# Calculated density and mean nearest-neighbour distance of crystals that contain silicon

This exercise uses 11 crystals that contain silicon. Their density and mean nearest-neighbour distance come from calculations with r2SCAN+rVV10 in the unnamed code. The mean atomic mass is not a calculated result. It follows from the formula.

| crystal | structure | density (g/cm³) | mean nearest-neighbour distance (Å) | mean atomic mass (u) |
|---|---|---|---|---|
| Pt2MoSi3 | Pmc2_1 | 10.8 | 2.4310 | 95 |
| Co3PtSi4 | R3 | 8.8 | 2.3354 | 61 |
| TaNi6Si4 | P-6m2 | 8.4 | 2.2738 | 59 |
| TiFe2Si | Heusler | 7.0 | 2.4391 | 47 |
| ZrCoSi2Ge2 | C2 | 6.4 | 2.5712 | 59 |
| Co2PdRuSi8 | Pmmm | 5.5 | 2.3176 | 46 |
| ZrSiO4 | I4_1/amd | 4.7 | 1.7065 | 31 |
| Nb2Si3C5 | Imm2 | 4.6 | 1.9279 | 33 |
| Y2Si2O7 | P2_1/c | 4.1 | 1.7384 | 31 |
| MgSiO3 | R-3 | 3.8 | 1.8070 | 20 |
| SnSiO4 | P6_3mc | 2.6 | 1.6555 | 35 |

As a rule, the density is higher in the crystals whose mean atomic mass is higher. The rule is not strict. SnSiO4 has a higher mean atomic mass than ZrSiO4 (35 u against 31 u). Yet its density is lower: 2.6 g/cm³ against 4.7 g/cm³. The volume per atom of SnSiO4 is 22.1 Å³, and that of ZrSiO4 is 10.9 Å³. Density is mean atomic mass over volume per atom. The larger volume more than makes up for the heavier atoms, so SnSiO4 is the less dense of the two.